Crystals of space group P4mm: calculated formation energies

The following table reports calculated values of the formation energies for 8 crystals of space group P4mm, obtained at the PBEsol level in CP2K 2026.2. Unlike the other entries, the mean atomic mass is taken from the formula rather than from the calculations.

| crystal | formation energy (eV/atom) | mean atomic mass (u) |
|---|---|---|
| SrZrO3 | -3.3482 | 45.4 |
| KVSO2 | -1.7600 | 30.8 |
| LaYCu2Sb4 | -0.6619 | 105.2 |
| CoNi3Pt2Si6 | -0.5267 | 66.1 |
| Al2CoAg | -0.0860 | 55.2 |
| Cu8Sb3As | 0.0731 | 79.0 |
| Ag8Sb3As | 0.0815 | 108.6 |
| Au8Sb3As | 0.0837 | 168.0 |

Taken together, the entries show the mean atomic mass growing with the formation energy in most cases, so that a higher formation energy mostly goes with a higher mean atomic mass. A counterexample is provided by Al2CoAg, whose formation energy is higher than that of LaYCu2Sb4 (-0.0860 eV/atom against -0.6619 eV/atom) while its mean atomic mass is lower (55.2 u against 105.2 u). The highest formation energy in the set belongs to Au8Sb3As (0.0837 eV/atom), and the lowest to SrZrO3 (-3.3482 eV/atom).